This table holds surface energy and mean nearest-neighbour distance of 9 films with (001) faces, all worked out by calculation in UPET 0.3.1 with PET-MAD-S 1.6+D3(BJ).

| crystal | crystal structure | film | surface energy (J/m²) | mean nearest-neighbour distance (Å) |
|---|---|---|---|---|
| KClO4(001) | Pnma | 3.6 Å | 0.2 | 1.6638 |
| KHgSe(001) | C2/m | 14.5 Å | 0.3 | 2.9275 |
| KF(001) | rock salt | 5.3 Å | 0.3 | 2.6196 |
| Li2TiF6(001) | P4_2/mnm | 13.4 Å | 0.5 | 1.8823 |
| NaF(001) | rock salt | 11.6 Å | 0.5 | 2.2801 |
| BiVO4(001) | I4_1/a | 5.8 Å | 0.6 | 1.8086 |
| TiO2(001) | C2/m | 19.0 Å | 0.8 | 1.8463 |
| ThS2(001) | Pnma | 8.6 Å | 0.8 | 2.7938 |
| RuP3(001) | P-1 | 18.1 Å | 2.0 | 2.2189 |

Knowing the surface energy of a crystal in this table says little about its mean nearest-neighbour distance.